# Crystals of space group P-62m that contain tellurium compared by density, lattice parameter a and band gap

Using Quantum ESPRESSO 7.5 at the PBE level, the density, lattice parameter a and band gap were obtained for 6 crystals of space group P-62m that contain tellurium. They are listed below. Bear in mind that PBE usually gives band gaps below the measured values. Whether each of these crystals can be made is not something such calculations reveal, and some are known only on paper.

```
crystal     density (g/cm³)  a (Å)  band gap (eV)
Mg6Te3Se2S             4.27  6.957           1.14
K5NaTe3                2.46  9.628           1.11
Mg6Te3SeS2             4.08  6.896           1.10
Zr6FeTe2               7.45  7.834           0.00
Li4Te6CO               4.80  6.422           0.00
Ag4Te6CO               6.80  6.579           0.00
```

The highest density belongs to Zr6FeTe2 (7.45 g/cm³) and the lowest to K5NaTe3 (2.46 g/cm³). Where the density is higher, the band gap is mostly smaller. The tendency does not hold for Mg6Te3Se2S and K5NaTe3. Although Mg6Te3Se2S has the higher density of the two (4.27 g/cm³, 2.46 g/cm³), its band gap of 1.14 eV is larger than the 1.11 eV of K5NaTe3.